Crystals of the WC type: lattice parameter c, density of states near the Fermi level and volume per atom

Below are AM05 results for 9 crystals of the WC type. The calculations were run in ABINIT and give the lattice parameter c, density of states near the Fermi level and volume per atom of each crystal.

```
crystal  c (Å)  DOS within 0.2 eV of the Fermi level (states/eV per atom)  volume per atom (Å³)
BN       2.217                                                      0.210                 5.770
MoP      3.170                                                      0.380                14.069
WP       3.190                                                      0.374                14.195
TaP      3.315                                                      0.144                15.393
NbP      3.319                                                      0.245                15.497
AlW      4.418                                                      0.599                15.206
TaAl     4.593                                                      0.484                16.755
NbAl     4.603                                                      0.677                16.848
TiAl     4.609                                                      1.241                16.166
```

The volume per atom of NbAl is the largest in this set, at 16.848 Å³. At the other end, BN has a volume per atom of 5.770 Å³. The volume per atom generally increases with the lattice parameter c. This holds for most, though not necessarily all, of the crystals.

Compare AlW with TaP. The lattice parameter c is 4.418 Å for AlW and 3.315 Å for TaP. The volume per atom, however, is 15.206 Å³ for AlW and 15.393 Å³ for TaP, so that of AlW is smaller. The mean volume per atom is 16.244 Å³ for the 4 crystals that contain aluminium. It is 12.985 Å³ for all other crystals listed.